# The formation energy and volume per atom of crystals of space group R-3m

This table gives calculated formation energy and volume per atom for 8 crystals of space group R-3m. The method is LDA, and the program is VASP 6.6.1. The column of mean atomic masses is derived from the formulas rather than computed.

```
crystal    mean atomic mass (u)  formation energy (eV/atom)  volume per atom (Å³)
LiNbN2                     32.0                     −1.0479                 12.06
Mo2N                       68.6                     −0.5388                 11.61
Sn2SeS3                    68.8                     −0.4586                 23.23
ScVC2                      30.0                     −0.5322                  9.99
Rb2Sn2O3                   65.2                     −1.6929                 21.63
Hg5Te3Se2                 154.4                     −0.0909                 24.79
Nb4CrN5                    49.4                     −1.2690                  9.88
SrAg4P2                    83.0                     −0.3142                 18.43
```

Of all entries, Hg5Te3Se2 shows the largest volume per atom and Nb4CrN5 the smallest volume per atom. The mean atomic mass and the volume per atom tend to rise together: a higher mean atomic mass usually comes with a larger volume per atom.

Compare Mo2N with LiNbN2: a higher mean atomic mass for Mo2N (68.6 u against 32.0 u) comes with a smaller volume per atom (11.61 Å³ against 12.06 Å³). For the volume per atom, the mean is 11.18 Å³ over the 3 crystals that contain nitrogen and 19.61 Å³ over all others. For Mo2N and Sn2SeS3, the mean atomic masses almost match at 68.6 u and 68.8 u, yet the volumes per atom are clearly apart, 11.61 Å³ against 23.23 Å³.